Below are the ionisation energy and band gap of 8 sheets that contain bromine. The values come from HSE06@PBE calculations done in GPAW, not from measurement. The geometries used here come from an earlier relaxation with rev-vdW-DF2.

```
crystal           form  ionisation energy (eV)  band gap (eV)
PbBrF     single layer                     7.8          3.968
WMoBr4O4  single layer                     7.6          2.196
CdPbBr4       2 layers                     7.3          3.648
SnPbBr4       2 layers                     7.0          2.965
Ge2PBr    single layer                     5.7          1.729
Ge2BrN    single layer                     5.5          1.446
Sn2AsBr   single layer                     5.3          0.903
InBr          2 layers                     4.7          1.910
```

- PbBrF has the highest ionisation energy in the table, 7.8 eV, and InBr the lowest, 4.7 eV.
- The ionisation energy and the band gap broadly follow each other in this table: where one is higher, the other is mostly larger.
- An example that does not fit is Ge2BrN, whose ionisation energy (5.5 eV) is higher than that of InBr (4.7 eV), although its band gap (1.446 eV) is smaller than that of InBr (1.910 eV).
- Averaged over the 3 crystals that contain lead, the ionisation energy is 7.4 eV. For the rest it is 5.8 eV.